**Crystals that contain aluminium and their calculated density, bulk modulus and transverse speed of sound**

Listed below are 15 crystals that contain aluminium together with their density, bulk modulus and transverse speed of sound. These quantities were computed at the PBEsol level, and GPAW 26.7.0 was used for all calculations.

```
crystal       structure  density (g/cm³)  bulk modulus (GPa)  transverse speed of sound (km/s)
AlIn5P6           P-4m2            4.463                71.0                               2.8
AlB2Sb3            Imm2            5.430                82.5                               3.2
AlAgHg2Te4        I-42m            6.769                45.9                               1.5
AlInS3              R32            4.063                91.9                               3.0
Al2PN               R3m            2.732               108.9                               4.0
AlGaSbAs     I2_12_12_1            4.730                62.0                               2.7
Rb2KAlF6          Fm-3m            3.589                43.0                               2.3
AlAs        zinc blende            3.684                72.3                               3.3
Al3Rh        Cu3Au type            5.343               145.9                               3.1
TiNbAlW            P4mm            9.048               171.6                               2.9
Al2FeRh         Heusler            7.094               200.5                               4.0
CsAlS2             C2/c            3.101                17.1                               1.7
Ti2AlGa            Cmmm            5.156               126.3                               3.7
Al3As2P            Imm2            3.276                77.0                               3.6
CaAlPO           P6_3mc            2.730                80.6                               4.1
```

In most cases, the transverse speed of sound is higher where the bulk modulus is higher. This tendency does not hold for TiNbAlW and CaAlPO. Although TiNbAlW has the higher bulk modulus of the two (171.6 GPa against 80.6 GPa), its transverse speed of sound, 2.9 km/s, is lower than that of CaAlPO, 4.1 km/s. Of all entries, CaAlPO shows the highest transverse speed of sound (4.1 km/s) and AlAgHg2Te4 the lowest (1.5 km/s).